## A computational survey of band gaps in crystals that contain aluminium

For 14 crystals that contain aluminium, the band gaps given below were computed with CP2K at the LDA level. Prior to these calculations, all structures had been relaxed using PBEsol. The mean atomic mass requires no calculation and is obtained from the chemical formula.

```
crystal            mean atomic mass (u)  band gap (eV)
Y2AlGaO6 (R3)                        37           4.85
AlAsO4 (I-4)                         28           4.33
Al2GaN3 (P6_3mc)                     28           3.24
AlB3N4 (P-4m2)                       14           3.20
Al3InN4 (I4/mmm)                     31           2.01
YSc2Al3N6 (C2/m)                     29           0.81
Sc2AlN3 (C2/m)                       26           0.28
Sc3AlInN5 (I4mm)                     35           0.24
GaAlSb2 (R3m)                        85           0.24
Al2Co (Cmcm)                         38           0.00
Al3Cu2 (I4/mmm)                      42           0.00
AlIn (Pm)                            71           0.00
Al2In4Sb2PN3 (Pm)                    69           0.00
AlGa (C2/m)                          48           0.00
```

A larger band gap is, for the most part, accompanied by a lower mean atomic mass. One departure from the trend concerns Y2AlGaO6 and Sc2AlN3: the band gap of Y2AlGaO6 is larger (4.85 eV versus 0.28 eV), yet its mean atomic mass (37 u) is higher than that of Sc2AlN3 (26 u). Calculations at the LDA level generally yield band gaps that are smaller than the experimental values.